The values in this table are calculated minimum direct gaps for 19 crystals that contain oxygen, obtained with PBE+rVV10L as implemented in VASP 6.6.1. Geometries were taken from a prior relaxation with PBEsol. Mean atomic masses come from the formulas, not from the calculations.

| crystal | structure | minimum direct gap (eV) | mean atomic mass (u) |
|---|---|---|---|
| RbKAu2O4 | Amm2 | 1.8 | 72.81 |
| GeO2 | P3_221 | 3.4 | 34.88 |
| Ca2LaNbO6 | Pmm2 | 2.6 | 40.80 |
| CsAuO2 | Cmcm | 1.9 | 90.47 |
| LaTaO4 | Cmc2_1 | 3.4 | 63.98 |
| Ta3NbO10 | Pm | 2.7 | 56.84 |
| La2Ti2O7 | Cmc2_1 | 3.0 | 44.14 |
| Cd2WGeO6 | R3 | 1.6 | 57.73 |
| Cd2GeSnO6 | R3 | 0.9 | 51.22 |
| SrCaPt3O8 | R3m | 0.9 | 64.69 |
| LaNbO4 | Pmn2_1 | 3.0 | 49.30 |
| Ba2SrTi3O9 | Amm2 | 2.4 | 43.32 |
| ZrSiO4 | Pmc2_1 | 3.1 | 30.55 |
| Ta2O5 | Cmmm | 2.8 | 63.13 |
| TiO2 | Pbcn | 2.7 | 26.62 |
| KLaTi2O6 | I-42m | 2.0 | 36.97 |
| HfO2 | Pca2_1 | 4.6 | 70.16 |
| KAuO2 | Cmcm | 2.0 | 67.02 |
| Li3TaO4 | I4/mmm | 1.7 | 33.22 |

Within this table, the mean atomic mass does not follow the minimum direct gap in any clear way.